# Crystals of space group Cmmm that contain tin: band gaps

The table lists the band gaps of 15 crystals of space group Cmmm that contain tin, as calculated with PBEsol in FLEUR MaX-R8.1. The structures used had been relaxed beforehand with r2SCAN. The column of mean atomic mass is taken from the formulae and does not depend on the calculations.

```
crystal    mean atomic mass (u)  band gap (eV)
InAg2Sn                   112.3          0.000
SnPb3S4                   108.6          0.000
Hg2SnPbS4                 106.9          0.000
Sn4TeSe3                  104.9          0.000
Cd2SnPbS4                  84.9          0.000
GeSnSe4                    84.5          0.000
HfSnO4                     60.2          2.329
HfSn3O8                    55.2          1.905
GeSnS4                     53.3          0.000
SrZr2SnO6                  48.5          2.311
GeSn3O8                    46.4          0.983
GeSnO4                     42.6          1.014
Si2SnPbO8                  42.5          0.967
SiGeSn2O8                  38.8          1.486
Si2GeSnO8                  31.3          2.585
```

Averaged over the 8 crystals that contain oxygen, the band gap is 1.698 eV, compared with 0.000 eV for the rest of the table. A higher mean atomic mass is in general accompanied by a smaller band gap. One departure is seen for HfSnO4, whose mean atomic mass of 60.2 u is higher than the 42.5 u of Si2SnPbO8, while its band gap of 2.329 eV is larger than the 0.967 eV of Si2SnPbO8.